**A comparison of minimum direct gaps among crystals that contain molybdenum**

This screening covered 9 crystals that contain molybdenum. Their minimum direct gaps were computed with HSE03 in VASP 6.6.1 and are collected in the table. The crystal structures used here had been relaxed beforehand with PBEsol. Keep in mind that the mean atomic mass is taken from the formula and is not an output of the calculations.

```
crystal	mean atomic mass (u)	minimum direct gap (eV)
K3Mo2ClO7 (P6_3/mmc)	35	4.4
K3Mo2BrO7 (P6_3/mmc)	39	4.1
K3Mo2IO7 (P6_3/mmc)	42	3.6
Mg2CrMoO8 (Amm2)	27	3.6
KMoS2 (P-1)	50	1.3
MoSi2 (P6_222)	51	1.0
WMoO6 (I4/mmm)	47	0.9
WMoSi4 (P2)	65	0.9
W2MoSi6 (C222)	70	0.9
```

On the whole, the larger the minimum direct gap, the lower the mean atomic mass. The trend has exceptions. MoSi2 has a larger minimum direct gap than WMoO6 (1.0 eV against 0.9 eV), yet its mean atomic mass, 51 u, is higher than that of WMoO6, 47 u.